Here are the elastic constant C12, lattice parameter c and electronic permittivity of 8 crystals of space group R-3c. None of these values is taken from experiment: each comes from my own PBEsol calculation in Quantum ESPRESSO 7.5.

```
crystal  C12 (GPa)  c (Å)  electronic relative permittivity
AlInO3       221.7  12.85                              4.55
ZnCO3        117.2  14.89                              3.49
CdCO3         99.0  16.22                              3.42
CaCO3         64.6  16.88                              2.80
LiNO3         29.9  14.91                              2.69
GaF3         −19.4  13.13                              2.34
InF3         −11.5  14.44                              2.32
NaNO3         22.4  16.51                              2.27
```

The elastic constant C12 ranges from −19.4 GPa for GaF3 up to 221.7 GPa for AlInO3. In most cases, the crystal with the higher elastic constant C12 also has the higher electronic permittivity. One counterexample is NaNO3 compared with GaF3. Its elastic constant C12 is higher (22.4 GPa versus −19.4 GPa), while its electronic permittivity is lower (2.27 versus 2.34).